## Crystals that contain silicon: densities

Here we turn to 12 crystals that contain silicon. Their densities, as calculated with PBE in CP2K 2026.2, are listed in the table that follows. Only the mean atomic mass stands apart from the calculated values, because it is determined by the formula.

| crystal | mean atomic mass (u) | density (g/cm³) |
|---|---|---|
| ZrNiPtSi2 (I-4m2) | 80.23 | 8.83 |
| SiGe6Sn5 (P31m) | 88.12 | 5.10 |
| SiGe3O8 (P2/m) | 31.16 | 5.50 |
| NbSi4SnC4 (Imm2) | 37.20 | 4.57 |
| WSi (CsCl type) | 105.96 | 12.37 |
| SiSnPbC (Cm) | 91.50 | 6.54 |
| CoPd3Si3Ge (Pm) | 66.88 | 7.57 |
| Pt4Si3Ge (Pm) | 117.15 | 12.32 |
| HfWSi2Ge2 (C2) | 93.96 | 9.76 |
| ZrTiSi2N4O2 (P1) | 28.33 | 3.20 |
| Si3Ge (R3m) | 39.22 | 3.07 |
| SiC3 (R3m) | 16.03 | 3.25 |

We can see a general tendency here: where the density is higher, the mean atomic mass is mostly higher as well. Looking closely, ZrNiPtSi2 and SiSnPbC do not fit the pattern. The density is 8.83 g/cm³ for ZrNiPtSi2 and 6.54 g/cm³ for SiSnPbC, while the mean atomic mass is 80.23 u for ZrNiPtSi2 and 91.50 u for SiSnPbC, so the mean atomic mass of ZrNiPtSi2 is lower. Here SiSnPbC is less dense than ZrNiPtSi2 in spite of its heavier atoms. The explanation is the volume per atom, 23.234 Å³ for SiSnPbC against 15.083 Å³ for ZrNiPtSi2, since density is the mean atomic mass divided by this volume. Of the crystals in the table, WSi has the highest density, 12.37 g/cm³, and Si3Ge the lowest, 3.07 g/cm³.